Using FLEUR MaX-R8.1 with LDA (VWN), we calculated the densities of states near the Fermi level of 6 crystals of space group P6_3/mmc. Here are the numbers. Before these calculations, all structures were relaxed with r2SCAN+D3(BJ). We list the mean atomic mass for reference. It is taken from the formula rather than computed.

```
crystal  mean atomic mass (u)  DOS within 0.2 eV of the Fermi level (states/eV per atom)
NbSe2                   83.62                                                        0.9
VSe2                    69.63                                                        0.7
TaSe2                  112.96                                                        0.8
VTe2                   102.05                                                        0.6
VS2                     38.35                                                        0.9
TiS2                    37.33                                                        0.4
```

The series VS2 0.9 states/eV per atom, VSe2 0.7 states/eV per atom, VTe2 0.6 states/eV per atom differs in one element only, taken further down the same group each time. The density of states near the Fermi level goes down at each step. In this table there is no clear relation between the mean atomic mass and the density of states near the Fermi level.